# Band gaps of crystals that contain oxygen

Listed here are 11 crystals that contain oxygen with their band gaps, as calculated with HISS in the unnamed plane-wave code. The structures used here had been relaxed beforehand with r2SCAN, not with the method of the calculations themselves. The mean atomic mass in the table is not a result of the calculations. It follows directly from the formula.

| crystal | structure | mean atomic mass (u) | band gap (eV) |
|---|---|---|---|
| Hf3NbO8 | Cmmm | 63.0 | 0.0 |
| ZrHf3O8 | Amm2 | 62.9 | 7.0 |
| Ba2ScHfO6 | Fm-3m | 59.4 | 0.0 |
| Ba2TiRuO6 | P4/mmm | 52.0 | 0.0 |
| BaTiO3 | Amm2 | 46.6 | 4.5 |
| BaTiO3 | R3m | 46.6 | 4.7 |
| KIO3 | P6_3 | 42.8 | 6.6 |
| NaIO3 | P6_3 | 39.6 | 6.1 |
| LiIO3 | P6_3 | 36.4 | 5.9 |
| Al2O3 | R-3c | 20.4 | 9.4 |
| SiO2 | rutile | 20.0 | 9.1 |

On the whole, the band gap is smaller where the mean atomic mass is higher. The tendency does not hold for ZrHf3O8 and BaTiO3 (Amm2): with 62.9 u the mean atomic mass of ZrHf3O8 is higher than the 46.6 u of BaTiO3 (Amm2), while the band gap of ZrHf3O8, 7.0 eV, is larger than that of BaTiO3 (Amm2), 4.5 eV.

I also find the tendency broken by KIO3 and LiIO3. The mean atomic mass of KIO3 is higher, 42.8 u compared with 36.4 u for LiIO3, but its band gap is larger, at 6.6 eV against 5.9 eV. The mean atomic mass hardly differs between Hf3NbO8 (63.0 u) and ZrHf3O8 (62.9 u), yet the band gap does: 0.0 eV against 7.0 eV. In the series LiIO3 5.9 eV, NaIO3 6.1 eV, KIO3 6.6 eV a single element is replaced by the next one down its group each time, and each replacement raises the band gap. Taking only the 4 crystals that contain barium, I get a mean band gap of 2.3 eV. For the rest the mean is 6.3 eV.